### Crystals of space group P2: lattice parameter b and phonon-limited resistivity at 300 K

We calculated lattice parameter b and phonon-limited resistivity at 300 K for 8 crystals of space group P2. All values come from PBEsol calculations carried out in the unnamed code.

| crystal | b (Å) | resistivity from phonons at 300 K (μΩ cm) |
|---|---|---|
| ZrTiTaSi6 | 6.657 | 14 |
| ZrTaNbSi6 | 6.658 | 16 |
| HfTiWSi6 | 6.554 | 17 |
| ZrTiWSi6 | 6.574 | 18 |
| ZrTaVSi6 | 6.569 | 18 |
| ZrTaMoSi6 | 6.581 | 32 |
| TiNbWSi6 | 6.493 | 33 |
| TiVWSi6 | 6.405 | 38 |

Crystals with a larger lattice parameter b tend to have a lower phonon-limited resistivity at 300 K, though not in every case. A departure from this pattern is seen for ZrTaMoSi6 and HfTiWSi6. Their lattice parameters b are 6.581 Å and 6.554 Å, so ZrTaMoSi6 has the larger lattice parameter b, but the phonon-limited resistivities at 300 K are 32 μΩ cm and 17 μΩ cm, so the phonon-limited resistivity at 300 K of ZrTaMoSi6 is higher.